The surface energy and mean nearest-neighbour distance of films that contain germanium from calculation

All values in the table were calculated with PBE in SIESTA and give the surface energy and mean nearest-neighbour distance of 9 films that contain germanium.

| crystal | crystal structure | film | surface energy (J/m²) | mean nearest-neighbour distance (Å) |
|---|---|---|---|---|
| GeO2(100) | P4_12_12 | 5.0 Å | 0.45 | 1.801 |
| NiRuGe2(110) | P4/mmm | 8.5 Å | 0.80 | 2.541 |
| Zn3Ge(100) | I4/mmm | 4.0 Å | 0.99 | 2.770 |
| SrNi2Ge2(101) | I4/mmm | 11.5 Å | 1.14 | 2.492 |
| HfGeO4(010) | Cmmm | 10.0 Å | 1.23 | 1.973 |
| NiPd2RuGe2(100) | P4/nmm | 5.5 Å | 1.43 | 2.488 |
| Ti2SiGe3(100) | C2 | 6.4 Å | 1.47 | 2.598 |
| NiIrGe2(100) | Pmn2_1 | 5.4 Å | 1.66 | 2.420 |
| Ta2NbGe6(001) | C222 | 6.8 Å | 1.84 | 2.657 |

The data show no clear connection between the surface energy and the mean nearest-neighbour distance. Zn3Ge(100) has the largest mean nearest-neighbour distance in the table (2.770 Å), and GeO2(100) has the smallest mean nearest-neighbour distance (1.801 Å).